This table records the density of states near the Fermi level, substitution energy and change in volume per atom calculated for 9 tantalum-doped crystals. VASP was used with PBE throughout.

| crystal | crystal structure | defect | DOS within 0.4 eV of the Fermi level (states/eV per atom) | substitution energy (eV) | change in volume (%) |
|---|---|---|---|---|---|
| ZrHf2BC2 | P3m1 | Ta-doped, cell of 24 atoms | 0.25 | -0.219 | -1.6 |
| ZrTiSi4 | F222 | Ta-doped, cell of 36 atoms | 0.34 | 0.036 | -1.2 |
| NbN | NiAs type | Ta-doped, cell of 36 atoms | 0.21 | 0.163 | 0.0 |
| Zr3VN4 | Pm-3m | Ta-doped, cell of 32 atoms | 0.34 | 0.166 | 0.4 |
| Hf2NbN3 | P-3m1 | Ta-doped, cell of 24 atoms | 0.33 | 0.255 | -0.1 |
| HfNi3 | P6_3/mmc | Ta-doped, cell of 24 atoms | 0.38 | 0.683 | -0.8 |
| Zr2Rh3Mo | R-3m | Ta-doped, −1.5% biaxial strain in the (0001) plane, cell of 24 atoms | 0.92 | 0.994 | -0.4 |
| Hf2S | P6_3/mmc | Ta-doped, cell of 24 atoms | 0.49 | 1.035 | -1.1 |
| ZrTi2N3 | P-3m1 | Ta-doped, cell of 24 atoms | 0.40 | 1.409 | -1.1 |

The change in volume per atom ranged from -1.6 % for Ta-doped ZrHf2BC2 to 0.4 % for Ta-doped Zr3VN4. No clear relation between the change in volume per atom and the density of states near the Fermi level was seen in this table. A mean change in volume per atom of -0.2 % was found for the 4 crystals that contain nitrogen, compared with -1.0 % for the remaining ones. The defects were neutral, and their energies were for atoms exchanged with the pure elements.